**Poisson's ratio and Debye temperature across crystals of space group C2/m that contain nitrogen**

We calculate the Poisson's ratio and Debye temperature of 11 crystals of space group C2/m that contain nitrogen with PBE in the unnamed plane-wave code and collect the values in the table below.

```json
[
  {"crystal": "Sc6AlN7", "Poisson's ratio": 0.199, "elastic Debye temperature (K)": 884.0},
  {"crystal": "Sc4AlInN6", "Poisson's ratio": 0.232, "elastic Debye temperature (K)": 744.5},
  {"crystal": "ZrHfN2", "Poisson's ratio": 0.255, "elastic Debye temperature (K)": 550.0},
  {"crystal": "Al2Ga3InN6", "Poisson's ratio": 0.262, "elastic Debye temperature (K)": 659.5},
  {"crystal": "Nb3CN2", "Poisson's ratio": 0.277, "elastic Debye temperature (K)": 656.1},
  {"crystal": "Hf3Ti2N5", "Poisson's ratio": 0.240, "elastic Debye temperature (K)": 574.6},
  {"crystal": "Sc2AlN3", "Poisson's ratio": 0.198, "elastic Debye temperature (K)": 913.2},
  {"crystal": "Sc4In3N7", "Poisson's ratio": 0.242, "elastic Debye temperature (K)": 617.7},
  {"crystal": "YSc4AlN6", "Poisson's ratio": 0.213, "elastic Debye temperature (K)": 792.0},
  {"crystal": "Ti6AlN7", "Poisson's ratio": 0.223, "elastic Debye temperature (K)": 929.7},
  {"crystal": "AlGa6N7", "Poisson's ratio": 0.223, "elastic Debye temperature (K)": 723.6}
]
```

Crystals with a higher Poisson's ratio mostly have a lower Debye temperature. Compare Al2Ga3InN6 with Hf3Ti2N5: Al2Ga3InN6 has the higher Poisson's ratio (0.262 versus 0.240) but the higher Debye temperature (659.5 K versus 574.6 K). Of all entries, Nb3CN2 reaches the highest Poisson's ratio (0.277), while Sc2AlN3 stays at the lowest (0.198). We split the table: the 7 crystals that contain aluminium average 0.221 in Poisson's ratio, the others 0.254.

The calculations do not establish that all of these crystals can be made. Some of them are purely theoretical.